Here 7 crystals of two elements are listed with densities. These values were calculated in JDFTx with PBE+D3. The column of mean atomic mass needs no calculation. The formula fixes it.

| crystal | structure | mean atomic mass (u) | density (g/cm³) |
|---|---|---|---|
| CaSi2 | R-3m | 32.1 | 2.4 |
| PtS2 | CdI2 type | 86.4 | 8.3 |
| SnO | P4/nmm | 67.4 | 6.2 |
| SiC | wurtzite | 20.0 | 3.2 |
| HfO2 | fluorite | 70.2 | 10.8 |
| MnSe | rock salt | 67.0 | 5.9 |
| MoSi2 | I4/mmm | 50.7 | 6.3 |

Of the crystals in the table, HfO2 has the highest density, at 10.8 g/cm³. The lowest density belongs to CaSi2, at 2.4 g/cm³. A higher mean atomic mass mostly goes with a higher density. This is a tendency, not a strict rule. The tendency fails for CaSi2 and SiC. The mean atomic mass is 32.1 u for CaSi2 and 20.0 u for SiC. The density is 2.4 g/cm³ for CaSi2 and 3.2 g/cm³ for SiC, so that of CaSi2 is lower. Each atom of CaSi2 occupies 22.0 Å³. Each atom of SiC occupies 10.4 Å³. This is why CaSi2 is less dense, even with heavier atoms. Density is the mean atomic mass divided by the volume per atom.